**Results for point defects in crystals that contain oxygen: change in volume per atom, maximum gap near the Fermi level and distance to the site's neighbours**

Below are the change in volume per atom, maximum gap near the Fermi level and distance to the site's neighbours of 7 point defects in crystals that contain oxygen. They were calculated, not measured. The method was PBE, and the program was Quantum ESPRESSO.

```
crystal    crystal structure                      defect  change in volume (%)  max. gap near the Fermi level (eV)  mean distance to neighbours (Å)
Ga2O3                   C2/m                      25% Ge                 4.095                                 1.0                            1.912
MgZn5O6                   R3  In-doped, cell of 24 atoms                 3.542                                 0.7                            2.122
TiSiO4                  Cmmm                     12.5% F                 2.153                                 1.6                            2.085
SrZrO3      cubic perovskite                     16.7% N                 2.131                                 2.0                            2.155
Ba2ZrTiO6              Fm-3m  Sc-doped, cell of 40 atoms                 1.872                                 2.4                            2.098
Li5TaO5                 C2/m                       10% F                 1.441                                 3.9                            2.199
Li2TaNbO6                R-3  Sn-doped, cell of 40 atoms                 1.030                                 2.8                            2.068
```

The largest change in volume per atom in the table belongs to Ga2O3 with 25% Ge, with 4.095 %. The smallest belongs to Sn-doped Li2TaNbO6, with 1.030 %. The maximum gap near the Fermi level and the change in volume per atom tend to move in opposite directions. This holds for most entries. Ga2O3 with 25% Ge does not fit this pattern when set beside In-doped MgZn5O6. Its maximum gap near the Fermi level is larger, 1.0 eV against 0.7 eV. Its change in volume per atom is larger, 4.095 % against 3.542 %.